Calculated mean nearest-neighbour distance, formation energy and density for crystals of space group I-43m

The table lists mean nearest-neighbour distance, formation energy and density for 10 crystals of space group I-43m, calculated with SevenNet-l3i5 in SevenNet 0.13.0. Unlike the other columns, the mean atomic mass needs no calculation: the formula fixes it.

```json
[
  {"crystal": "Li11Co2", "mean atomic mass (u)": 14.94, "mean nearest-neighbour distance (Å)": 2.6863, "formation energy (eV/atom)": 0.1866, "density (g/cm³)": 1.506},
  {"crystal": "Ca4Al6O13", "mean atomic mass (u)": 23.05, "mean nearest-neighbour distance (Å)": 1.8846, "formation energy (eV/atom)": -3.0464, "density (g/cm³)": 2.519},
  {"crystal": "Li3SbO3", "mean atomic mass (u)": 27.23, "mean nearest-neighbour distance (Å)": 1.9433, "formation energy (eV/atom)": -1.7611, "density (g/cm³)": 3.828},
  {"crystal": "Mg11Co2", "mean atomic mass (u)": 29.63, "mean nearest-neighbour distance (Å)": 2.7922, "formation energy (eV/atom)": 0.0510, "density (g/cm³)": 2.523},
  {"crystal": "Sr4Al6O13", "mean atomic mass (u)": 31.32, "mean nearest-neighbour distance (Å)": 1.9209, "formation energy (eV/atom)": -3.0291, "density (g/cm³)": 3.119},
  {"crystal": "Na3SbO3", "mean atomic mass (u)": 34.10, "mean nearest-neighbour distance (Å)": 2.1707, "formation energy (eV/atom)": -1.5740, "density (g/cm³)": 3.562},
  {"crystal": "Na3SbS4", "mean atomic mass (u)": 39.87, "mean nearest-neighbour distance (Å)": 2.5902, "formation energy (eV/atom)": -0.7734, "density (g/cm³)": 2.810},
  {"crystal": "K3SbO3", "mean atomic mass (u)": 41.01, "mean nearest-neighbour distance (Å)": 2.2938, "formation energy (eV/atom)": -1.5475, "density (g/cm³)": 3.021},
  {"crystal": "K3SbS4", "mean atomic mass (u)": 45.91, "mean nearest-neighbour distance (Å)": 2.6922, "formation energy (eV/atom)": -0.9078, "density (g/cm³)": 2.496},
  {"crystal": "Zn11Co2", "mean atomic mass (u)": 64.39, "mean nearest-neighbour distance (Å)": 2.5586, "formation energy (eV/atom)": -0.1086, "density (g/cm³)": 7.708}
]
```

- In most cases a larger mean nearest-neighbour distance comes with a higher formation energy.
- Not every pair follows this. For K3SbS4 the mean nearest-neighbour distance is 2.6922 Å, for Zn11Co2 it is 2.5586 Å, yet the formation energy of K3SbS4, at −0.9078 eV/atom, is lower than the −0.1086 eV/atom of Zn11Co2.
- The mean nearest-neighbour distance spans 1.8846 Å (Ca4Al6O13) to 2.7922 Å (Mg11Co2).